### Calculated maximum atomic spin moment, band gap on the k-point mesh and volume per atom of crystals of space group Cc

Calculations with PBE+U in VASP 6.6.1 give the maximum atomic spin moment, band gap on the k-point mesh and volume per atom of the 15 crystals of space group Cc listed in the table below. Zero stands for any gap under 0.1 eV.

\begin{tabular}{lrrr}
\hline
crystal & max. spin moment of an atom (μB) & gap on the k-point mesh (eV) & volume per atom (Å³) \\
\hline
Li5V2O6 & 1.86 & 1.36 & 9.4 \\
NiAs3O9 & 2.20 & 1.41 & 13.9 \\
LiYFeF6 & 3.79 & 4.20 & 13.0 \\
SrLiMnF6 & 3.82 & 1.79 & 14.2 \\
ScV3CoO8 & 2.68 & 1.36 & 11.4 \\
Mn3SnPbO9 & 3.83 & 0.00 & 13.7 \\
Ca2VFeO5 & 4.15 & 1.74 & 13.0 \\
Sr2VAs2O9 & 1.06 & 1.84 & 13.6 \\
LuFeO3 & 4.26 & 1.75 & 12.2 \\
Cs2MnAs2O7 & 4.61 & 2.32 & 22.7 \\
Mn3AgO6 & 3.88 & 0.52 & 13.8 \\
MnCr4O7 & 4.52 & 1.07 & 11.3 \\
KNa5NiO4 & 1.72 & 1.21 & 14.5 \\
BaCaFe4O7 & 4.16 & 2.04 & 14.5 \\
Na2CrPtF7 & 2.98 & 0.85 & 14.1 \\
\hline
\end{tabular}

In this set of crystals, knowing the band gap on the k-point mesh tells us little about the volume per atom. The two show no clear connection. The volume per atom spans a range from 9.4 Å³ for Li5V2O6 up to 22.7 Å³ for Cs2MnAs2O7.